## Gap between filled and empty levels and maximum atomic spin moment for a set of sulfur-doped crystals

We report calculated gap between filled and empty levels and maximum atomic spin moment for 14 sulfur-doped crystals. Calculations used HSE06@PBE in GPAW 26.7.0. Crystal structures were relaxed beforehand with PBE.

| crystal | crystal structure | defect | gap between filled and empty levels (eV) | max. spin moment of an atom (μB) |
|---|---|---|---|---|
| MgHgF4 | Cmmm | S-doped, −0.8% biaxial strain in the (100) plane, cell of 24 atoms | 1.808 | 0.4 |
| MgCl2 | P4_2/mnm | S-doped, −1% biaxial strain in the (001) plane, cell of 24 atoms | 2.454 | 0.5 |
| Si5GeN8 | Pm | S-doped, cell of 28 atoms | 1.187 | 0.2 |
| Ca3PbF8 | Cmmm | S-doped, cell of 24 atoms | 1.461 | 0.3 |
| NaBiCl2F2 | P4mm | S-doped, cell of 24 atoms | 1.700 | 0.4 |
| BaIF | P4/nmm | S-doped, cell of 24 atoms | 1.803 | 0.4 |
| Li4BrCl3 | Cmmm | S-doped, cell of 32 atoms | 1.676 | 0.4 |
| BaSrCl2F2 | Imma | S-doped, cell of 24 atoms | 1.921 | 0.4 |
| Li4Br3Cl | Pm-3m | S-doped, cell of 32 atoms | 1.737 | 0.4 |
| Li16Nb2N8O | R-3 | S-doped, cell of 27 atoms | 0.822 | 0.3 |
| CsK3Br4 | Im-3m | S-doped, cell of 32 atoms | 1.772 | 0.4 |
| Si3N4 | P31c | S-doped, cell of 28 atoms | 1.454 | 0.2 |
| KIO4 | I4_1/a | S-doped, cell of 24 atoms | 1.301 | 0.2 |
| Mg2ZnCl6 | – | S-doped, sheet, cell of 27 atoms | 1.875 | 0.4 |

Among the listed crystals, gap between filled and empty levels is largest for S-doped MgCl2 (2.454 eV) and smallest for S-doped Li16Nb2N8O (0.822 eV). Crystals with a larger gap between filled and empty levels tend to have a larger maximum atomic spin moment. For S-doped Si3N4 and S-doped Li16Nb2N8O the trend does not hold: S-doped Si3N4 has the larger gap between filled and empty levels (1.454 eV, 0.822 eV for S-doped Li16Nb2N8O), and its maximum atomic spin moment of 0.2 μB is smaller than the 0.3 μB of S-doped Li16Nb2N8O. Mean gap between filled and empty levels: 1.154 eV for the 3 crystals that contain nitrogen, 1.773 eV for the rest.